Maximum gap near the Fermi level and maximum atomic spin moment for point defects in crystals that contain arsenic

Each row holds one of 7 point defects in crystals that contain arsenic. The columns give the maximum gap near the Fermi level and maximum atomic spin moment, calculated with PBEsol in GPAW 26.7.0. Before these calculations, all structures were relaxed with PBE.

```
crystal      crystal structure                                                                      defect  max. gap near the Fermi level (eV)  max. spin moment of an atom (μB)
TaAsO5                  P4/nmm                                  O vacancy (next to 2 Ta), cell of 27 atoms                                 2.3                             0.612
Ga4In2As5P                  Pm                                                  Ti-doped, cell of 24 atoms                                 0.3                             0.588
Al5AsP4                    I-4                                         Al-on-As antisite, cell of 40 atoms                                 0.4                             0.196
Ga2AsP                     R3m                                           As interstitial, cell of 29 atoms                                 0.2                             0.157
Al3Ga2As3P2                 Cm                                  As vacancy (site 2 of 3), cell of 29 atoms                                 0.8                             0.152
Al2AsP                     R3m  P interstitial, +1.2% biaxial strain in the (0001) plane, cell of 29 atoms                                 0.6                             0.120
Al2Ga2As3P                  Cm                           Ga-on-As antisite (site 3 of 3), cell of 32 atoms                                 0.3                             0.009
```

The largest maximum atomic spin moment in the table belongs to the O vacancy in TaAsO5, at 0.612 μB. The smallest belongs to the Ga-on-As antisite in Al2Ga2As3P, at 0.009 μB. The maximum gap near the Fermi level varies without a clear pattern when the crystals are compared by maximum atomic spin moment. The mean maximum atomic spin moment is 0.119 μB for the 4 crystals that contain aluminium. It is 0.452 μB for the remaining crystals.